Crystals of three elements: calculated bulk modulus, elastic constant C13, Young's modulus and transverse speed of sound

The table lists the bulk modulus, elastic constant C13, Young's modulus and transverse speed of sound of 10 crystals of three elements, calculated with PBEsol in Quantum ESPRESSO.

| crystal | structure | bulk modulus (GPa) | C13 (GPa) | Young's modulus (GPa) | transverse speed of sound (km/s) |
|---|---|---|---|---|---|
| NaHF2 | I4/mcm | 38.8 | 11.0 | 52 | 2.81 |
| LiSbSe2 | R-3m | 43.4 | 25.2 | 66 | 2.23 |
| InTlS2 | R-3m | 55.5 | 38.7 | 66 | 1.93 |
| In5As2P3 | I-4m2 | 61.8 | 48.8 | 77 | 2.41 |
| KRhO2 | R-3m | 129.6 | 72.4 | 185 | 3.54 |
| MgGeN2 | P3m1 | 137.6 | 66.7 | 182 | 4.06 |
| ZrPd2Si2 | I4/mmm | 177.0 | 150.6 | 163 | 2.80 |
| ZrNi2Si2 | I4/mmm | 186.0 | 150.5 | 229 | 3.67 |
| GaAl3N4 | I-42m | 197.9 | 155.2 | 291 | 5.37 |
| GaAlN2 | R-3m | 248.8 | 77.5 | 435 | 5.54 |

Where the bulk modulus is higher, the Young's modulus is usually higher too. ZrPd2Si2 departs from this trend. Its bulk modulus is higher than that of KRhO2 (177.0 GPa against 129.6 GPa), yet its Young's modulus is lower (163 GPa against 185 GPa).

The 3 crystals that contain nitrogen have a mean bulk modulus of 194.8 GPa, compared with 98.9 GPa for the others. The highest bulk modulus in the set belongs to GaAlN2, at 248.8 GPa, while NaHF2 has the lowest bulk modulus, at 38.8 GPa.